## Transverse speed of sound and Poisson's ratio across crystals of space group P4/mmm, computed values

The table below lists the transverse speed of sound and Poisson's ratio of 8 crystals of space group P4/mmm, all calculated with r2SCAN+rVV10 in VASP.

| crystal | transverse speed of sound (km/s) | Poisson's ratio |
|---|---|---|
| HgPbTe2 | 1.40 | 0.3363 |
| HgCdTe2 | 1.65 | 0.3229 |
| BaPbBi2 | 1.37 | 0.3146 |
| MgSnSe2 | 2.59 | 0.2582 |
| BaGaO2F | 3.65 | 0.2476 |
| MgSnTe2 | 2.31 | 0.2456 |
| BaScO2F | 3.90 | 0.2445 |
| YScN2 | 5.30 | 0.1955 |

Among these crystals, YScN2 has the lowest Poisson's ratio, 0.1955, while HgPbTe2 has the highest Poisson's ratio, 0.3363. A lower transverse speed of sound is usually found in the crystals with a higher Poisson's ratio, although not in every case. Compare HgPbTe2 with BaPbBi2. Although HgPbTe2 has a higher Poisson's ratio (0.3363 versus 0.3146), its transverse speed of sound is higher (1.40 km/s versus 1.37 km/s).